## Calculated mean nearest-neighbour distance and Fermi velocity in crystals that contain carbon

The table lists mean nearest-neighbour distance and Fermi velocity for 15 crystals that contain carbon. All values were calculated with PBEsol in VASP 6.6.1.

| crystal | structure | mean nearest-neighbour distance (Å) | mean Fermi velocity (×10⁵ m/s) |
|---|---|---|---|
| NiPbC | half-Heusler | 2.46 | 5.420 |
| Zr2PC | P-3m1 | 2.42 | 3.183 |
| AlGaC | half-Heusler | 2.36 | 10.110 |
| GaAgC | half-Heusler | 2.36 | 6.306 |
| ZnCo2C | Heusler | 2.30 | 1.970 |
| HfNbC2 | R-3m | 2.25 | 6.424 |
| NiGeC | half-Heusler | 2.24 | 5.539 |
| HfCrSiC | R3m | 2.18 | 2.346 |
| HfTiC2 | Cmmm | 2.17 | 5.850 |
| ZrSiSnC | Pmm2 | 2.17 | 3.472 |
| TaNbC | R3m | 2.17 | 3.769 |
| LiC | rock salt | 2.10 | 5.564 |
| TaC2 | P6/mmm | 2.02 | 7.792 |
| V2C | P-3m1 | 2.01 | 2.160 |
| LuNiC2 | Amm2 | 1.80 | 3.904 |

The Fermi velocity ranges from 1.970 ×10⁵ m/s for ZnCo2C to 10.110 ×10⁵ m/s for AlGaC. In this table the mean nearest-neighbour distance and the Fermi velocity show no clear relation. The mean nearest-neighbour distance hardly separates HfCrSiC (2.18 Å) from HfTiC2 (2.17 Å). The Fermi velocity does, at 2.346 ×10⁵ m/s against 5.850 ×10⁵ m/s.